# Notes on crystals that contain nickel: mean nearest-neighbour distance, formation energy and density

This table gives the mean nearest-neighbour distance, formation energy and density of 11 crystals that contain nickel. The values are results of calculations with r2SCAN in the unnamed code. One column differs in kind. The mean atomic mass follows from the formula and is not a calculated result.

| crystal | structure | mean nearest-neighbour distance (Å) | formation energy (eV/atom) | mean atomic mass (u) | density (g/cm³) |
|---|---|---|---|---|---|
| Ni2Cu3Au3 | P2/m | 2.5785 | 0.0438 | 112.37 | 13.8 |
| Al2NiPt | I4/mmm | 2.5242 | -0.8453 | 76.93 | 9.7 |
| Zn2NiPd | Pmmm | 2.5364 | -0.4028 | 73.97 | 9.6 |
| Ni3HgO4 | Pm-3n | 1.9881 | -0.7194 | 55.08 | 8.9 |
| CoNi2RuGe4 | Pm | 2.3583 | -0.2167 | 70.99 | 8.7 |
| Fe5Co3Ni2 | Cmmm | 2.4431 | -0.1227 | 57.34 | 8.3 |
| NiAgO2 | R-3m | 1.9824 | -0.8044 | 49.64 | 7.3 |
| La2NiO4 | I4/mmm | 2.1306 | -2.9674 | 57.22 | 7.1 |
| MgZrInNi2 | Cmmm | 2.5876 | -0.3080 | 69.55 | 6.9 |
| Al6Ni2CuPt | P3m1 | 2.4197 | -0.6566 | 53.79 | 6.2 |
| KNi2Se2 | I4/mmm | 2.5625 | -0.5950 | 62.89 | 5.2 |

On the whole, the mean atomic mass is higher where the mean nearest-neighbour distance is larger. This is a tendency, not a law. MgZrInNi2 is an exception. Its mean nearest-neighbour distance is larger than that of Al2NiPt (2.5876 Å against 2.5242 Å). Yet its mean atomic mass, 69.55 u, is lower than that of Al2NiPt, 76.93 u. Fe5Co3Ni2 is a further exception. Its mean nearest-neighbour distance is larger than that of CoNi2RuGe4, 2.4431 Å against 2.3583 Å. Yet its mean atomic mass is lower, 57.34 u against 70.99 u.